# Survey of minimum direct gap and ionisation energy in films that contain phosphorus

Using SIESTA 5.4.2 with optB88-vdW, we computed the minimum direct gap and ionisation energy for a set of 9 films that contain phosphorus, listed in the table that follows. We took structures that had already been relaxed with PBEsol.

| crystal | crystal structure | film | minimum direct gap (eV) | ionisation energy (eV) |
|---|---|---|---|---|
| MgZnCdP2(11-20) | – | 8 Å, Cd at the surface | 0.4 | 4.45 |
| MgZn2P2(11-20) | – | 8 Å, Zn at the surface | 1.0 | 4.70 |
| GaIn2P3(11-20) | P3m1 | 10.1 Å | 1.4 | 5.23 |
| GaIn4P5(100) | Imm2 | 8.2 Å | 1.3 | 5.26 |
| Ga2InP3(010) | Imm2 | 5.9 Å | 0.9 | 5.36 |
| AlGa2In2P5(010) | Imm2 | 4.0 Å | 1.7 | 5.43 |
| GaBP2(11-20) | P3m1 | 3.5 Å | 1.3 | 5.54 |
| MgZnPI(11-20) | P3m1 | 4.3 Å | 2.6 | 5.59 |
| GaP(11-20) | wurtzite | 3.8 Å | 2.0 | 5.82 |

As a rule, though not without exceptions, a crystal with a larger minimum direct gap in this table also has a higher ionisation energy. Not every crystal fits, though. GaIn2P3(11-20) has a minimum direct gap of 1.4 eV against 0.9 eV for Ga2InP3(010), but its ionisation energy, at 5.23 eV, is lower than the 5.36 eV of Ga2InP3(010). The largest minimum direct gap belongs to MgZnPI(11-20) and the smallest minimum direct gap to MgZnCdP2(11-20), with 2.6 eV and 0.4 eV respectively.